Unnamed-code calculations at the rVV10 level gave the band gap, mean nearest-neighbour distance and density of 13 crystals of space group Pmm2 that contain nitrogen shown in the table.

```
crystal,band gap (eV),mean nearest-neighbour distance (Å),density (g/cm³)
TaWCN,0.000,2.224,14.7
HfTaCN,0.000,2.284,13.2
TaNbCN,0.000,2.259,10.8
TaVCN,0.000,2.171,10.3
GaB3Sb2N2,0.000,1.709,4.9
InB3As2N2,0.000,1.677,4.4
GaB3As2N2,0.202,1.644,4.0
Ga2B2AsN3,1.005,1.728,3.9
AlGaB2N4,2.393,1.547,3.2
GaB3P2N2,0.566,1.621,2.8
Al2B2AsN3,1.100,1.698,2.8
AlBN2,2.614,1.542,2.4
AlB3P2N2,0.000,1.633,2.3
```

- For most crystals in the table, a larger mean nearest-neighbour distance corresponds to a higher density.
- Ga2B2AsN3 has a larger mean nearest-neighbour distance than InB3As2N2 (1.728 Å against 1.677 Å), but its density is lower (3.9 g/cm³ against 4.4 g/cm³).
- Al2B2AsN3 and GaB3As2N2 form another exception. Although Al2B2AsN3 has a larger mean nearest-neighbour distance than GaB3As2N2 (1.698 Å and 1.644 Å), the density of Al2B2AsN3 (2.8 g/cm³) is lower than that of GaB3As2N2 (4.0 g/cm³).
- HfTaCN has the largest mean nearest-neighbour distance (2.284 Å) and AlBN2 the smallest (1.542 Å).
- The mean nearest-neighbour distance increases steadily along GaB3P2N2 1.621 Å, GaB3As2N2 1.644 Å, GaB3Sb2N2 1.709 Å, in which a single element is replaced by the heavier members of its group.